Below are the gap between filled and empty levels, substitution energy and change in volume per atom of 17 selenium-doped crystals, all calculated in CP2K at the LDA level.

| crystal | crystal structure | defect | gap between filled and empty levels (eV) | substitution energy (eV) | change in volume (%) |
|---|---|---|---|---|---|
| Sc5AlN6 | P2/m | Se-doped, cell of 24 atoms | 0.000 | 3.828 | 6.0 |
| CdSiP2 | I-42d | Se-doped, cell of 32 atoms | 0.505 | 2.794 | 2.2 |
| GeO2 | P4_2/mnm | Se-doped, cell of 48 atoms | 1.945 | 4.813 | 1.7 |
| GaP | zinc blende | Se-doped, cell of 32 atoms | 0.000 | 0.861 | 1.1 |
| CdZnS2 | P3m1 | Se-doped, cell of 36 atoms | 1.188 | 0.346 | 0.8 |
| ZnHgS2 | Cm | Se-doped, cell of 36 atoms | 0.382 | 0.300 | 0.8 |
| HgS | zinc blende | Se-doped, cell of 32 atoms | 0.000 | 0.174 | 0.8 |
| MgSnTeS | R3m | Se-doped, cell of 52 atoms | 0.124 | 0.294 | 0.4 |
| Cu3TeS3Cl | R3m | Se-doped, cell of 32 atoms | 0.000 | 1.630 | 0.2 |
| Na4HgP2 | R-3m | Se-doped, cell of 28 atoms | 0.000 | -0.760 | -0.4 |
| Sb2Te3 | R-3m | Se-doped, cell of 35 atoms | 0.102 | -0.074 | -0.7 |
| Bi2Te3 | R-3m | Se-doped, cell of 35 atoms | 0.111 | -0.183 | -0.8 |
| InSbTe2S | R3m | Se-doped, cell of 35 atoms | 0.000 | -0.127 | -1.0 |
| GeBiSbTe4 | R3m | Se-doped, cell of 28 atoms | 0.231 | -0.123 | -1.0 |
| Ge4SnTe4S | R3m | Se-doped, cell of 30 atoms | 0.420 | -0.218 | -1.0 |
| AlIn3BiAs3 | Amm2 | Se-doped, cell of 32 atoms | 0.000 | -1.293 | -1.2 |
| SiPCl | Cc | Se-doped, cell of 30 atoms | 0.000 | 0.660 | -3.5 |

Of all entries, Se-doped GeO2 has the highest substitution energy, at 4.813 eV, while Se-doped AlIn3BiAs3 has the lowest, at -1.293 eV. Where the substitution energy is higher, the change in volume per atom tends to be larger too. Compare Se-doped SiPCl and Se-doped Na4HgP2: the substitution energy is 0.660 eV against -0.760 eV, so higher for Se-doped SiPCl, but the change in volume per atom of Se-doped SiPCl, -3.5 %, is smaller than the -0.4 % of Se-doped Na4HgP2. The 3 crystals that contain bismuth have a mean substitution energy of -0.533 eV, the others one of 1.037 eV.

Neutral defects only, and atoms are exchanged with the pure elements.